**Films that contain selenium, surface energy and minimum direct gap**

I calculated the surface energy and minimum direct gap of 7 films that contain selenium with LDA, using GPAW 26.7.0, and collected the results in the table below.

| crystal | crystal structure | film | surface energy (J/m²) | minimum direct gap (eV) |
|---|---|---|---|---|
| CdHgSeS(11-20) | R3m | 4.2 Å | 0.337 | 1.489 |
| CdPbTeSe(11-20) | R3m | 8.5 Å | 0.399 | 1.185 |
| Zn3SeS2(010) | Cc | 11.4 Å | 0.588 | 2.145 |
| Pb2SeS(11-20) | R3m | 6.3 Å | 0.606 | 0.897 |
| Mg2SeS(11-20) | R3m | 10.1 Å | 0.628 | 2.831 |
| BeSe(110) | zinc blende | 9.0 Å | 0.742 | 2.820 |
| Pt3Se4S2(010) | Cm | 3.7 Å | 0.819 | 0.402 |

Of all the crystals here, Pt3Se4S2(010) has the highest surface energy (0.819 J/m²) and CdHgSeS(11-20) the lowest surface energy (0.337 J/m²). Knowing the minimum direct gap of a crystal in this table tells little about its surface energy.